Computed mean nearest-neighbour distance and surface energy of selected films with (10-10) faces

This table holds calculated mean nearest-neighbour distance and surface energy for 11 films with (10-10) faces. The calculations were done in LAMMPS 22 Jul 2025 at the MEAM level.

```
crystal          crystal structure    film  mean nearest-neighbour distance (Å)  surface energy (J/m²)
Al3CoNi2(10-10)              P-3m1   7.0 Å                               2.3815                   1.62
NiCu(10-10)                   R-3m   6.4 Å                               2.4658                   1.58
Co(10-10)                      hcp  13.0 Å                               2.4700                   2.12
Ni2Pd(10-10)             CdI2 type   6.9 Å                               2.4734                   1.64
NiPd(10-10)                  P-3m1   4.6 Å                               2.4774                   1.28
FePd(10-10)                   R-3m   3.9 Å                               2.5546                   1.90
Pd(10-10)                      hcp   4.7 Å                               2.6472                   1.24
Pt(10-10)                      hcp   9.6 Å                               2.6665                   1.54
Al(10-10)                 P6_3/mmc   4.9 Å                               2.7696                   0.62
LiMg2(10-10)                   R32   9.5 Å                               2.9537                   0.67
Pb(10-10)                      hcp  17.9 Å                               3.3647                   0.36
```

Crystals with a higher surface energy mostly have a smaller mean nearest-neighbour distance. Compare FePd(10-10) with NiCu(10-10). The surface energy of FePd(10-10) is higher (1.90 J/m² against 1.58 J/m²), while its mean nearest-neighbour distance is larger (2.5546 Å against 2.4658 Å), contrary to the tendency. Of the crystals in the table, Co(10-10) has the highest surface energy (2.12 J/m²) and Pb(10-10) the lowest (0.36 J/m²).